## Calculated maximum shift of a host atom, maximum atomic spin moment, maximum gap near the Fermi level and outward shift of the neighbours of nitrogen vacancies

The table lists the maximum shift of a host atom, maximum atomic spin moment, maximum gap near the Fermi level and outward shift of the neighbours of 8 nitrogen vacancies, calculated with PBE in Quantum ESPRESSO.

```json
[
  {"crystal": "ZnSiN2", "crystal structure": "P3m1", "defect": "N vacancy (next to 1 Si), cell of 35 atoms", "max. shift of a host atom (Å)": 0.269, "max. spin moment of an atom (μB)": 0.1, "max. gap near the Fermi level (eV)": 0.6, "mean outward shift of neighbours (Å)": 0.0},
  {"crystal": "CdSiN2", "crystal structure": "R3m", "defect": "N vacancy (4-fold site), cell of 27 atoms", "max. shift of a host atom (Å)": 0.273, "max. spin moment of an atom (μB)": 0.1, "max. gap near the Fermi level (eV)": 0.3, "mean outward shift of neighbours (Å)": 0.0},
  {"crystal": "AlN", "crystal structure": "zinc blende", "defect": "N vacancy, cell of 53 atoms", "max. shift of a host atom (Å)": 0.013, "max. spin moment of an atom (μB)": 0.0, "max. gap near the Fermi level (eV)": 2.6, "mean outward shift of neighbours (Å)": 0.0},
  {"crystal": "Si3Ge3N8", "crystal structure": "Cc", "defect": "N vacancy (site 2 of 8), cell of 27 atoms", "max. shift of a host atom (Å)": 0.190, "max. spin moment of an atom (μB)": 0.1, "max. gap near the Fermi level (eV)": 1.2, "mean outward shift of neighbours (Å)": 0.0},
  {"crystal": "AlBN2", "crystal structure": "R3m", "defect": "N vacancy (site 1 of 4), cell of 31 atoms", "max. shift of a host atom (Å)": 0.078, "max. spin moment of an atom (μB)": 0.0, "max. gap near the Fermi level (eV)": 1.6, "mean outward shift of neighbours (Å)": 0.0},
  {"crystal": "Si3N4", "crystal structure": "P31c", "defect": "N vacancy (site 1 of 4), cell of 27 atoms", "max. shift of a host atom (Å)": 0.194, "max. spin moment of an atom (μB)": 0.1, "max. gap near the Fermi level (eV)": 1.5, "mean outward shift of neighbours (Å)": 0.0},
  {"crystal": "Si5GeN8", "crystal structure": "I-4", "defect": "N vacancy (next to 1 Ge and 2 Si), cell of 27 atoms", "max. shift of a host atom (Å)": 0.341, "max. spin moment of an atom (μB)": 0.1, "max. gap near the Fermi level (eV)": 1.2, "mean outward shift of neighbours (Å)": -0.1},
  {"crystal": "BN", "crystal structure": "–", "defect": "N vacancy, sheet, cell of 31 atoms", "max. shift of a host atom (Å)": 0.102, "max. spin moment of an atom (μB)": 0.0, "max. gap near the Fermi level (eV)": 2.7, "mean outward shift of neighbours (Å)": -0.1}
]
```

Crystals with a larger maximum gap near the Fermi level mostly have a smaller maximum atomic spin moment. The 5 crystals that contain silicon have a mean maximum gap near the Fermi level of 1.0 eV. For the others, the mean is 2.3 eV. The largest maximum gap near the Fermi level in the table is that of the N vacancy in BN, 2.7 eV, and the smallest is that of the N vacancy in CdSiN2, 0.3 eV.